The table below lists the maximum atomic spin moment, volume per atom and formation energy of 13 crystals of space group P1 that contain oxygen. All values were calculated with PBE+U in VASP 6.6.1.

```
crystal       max. spin moment of an atom (μB)  volume per atom (Å³)  formation energy (eV/atom)
BaFe2N2O8                                 3.72                 11.53                      −1.236
Cr3Tl2Se6O18                              3.71                 16.61                      −1.444
Cr5Ag2Ge4O14                              3.71                 14.38                      −1.833
V4Pb4O13                                  1.00                 13.20                      −2.092
Na2V2NiO7                                 1.79                 15.35                      −2.153
LiTi2Fe6O13                               4.33                 11.59                      −2.184
La3Co5GeO14                               3.00                 13.28                      −2.260
Ba5Co2SbO10                               2.54                 17.20                      −2.437
NaV8O13                                   1.87                 11.57                      −2.450
CaCo2Si2O8                                3.07                 14.36                      −2.501
Y4Mn9O17                                  4.58                 12.62                      −2.651
V2Mn2O3F9                                 3.98                 13.63                      −2.680
BaVO3                                     1.81                 13.55                      −2.884
```

The smallest maximum atomic spin moment in this set, 1.00 μB, belongs to V4Pb4O13, and the largest maximum atomic spin moment, 4.58 μB, belongs to Y4Mn9O17. In this table, maximum atomic spin moment and volume per atom are not related in any clear way.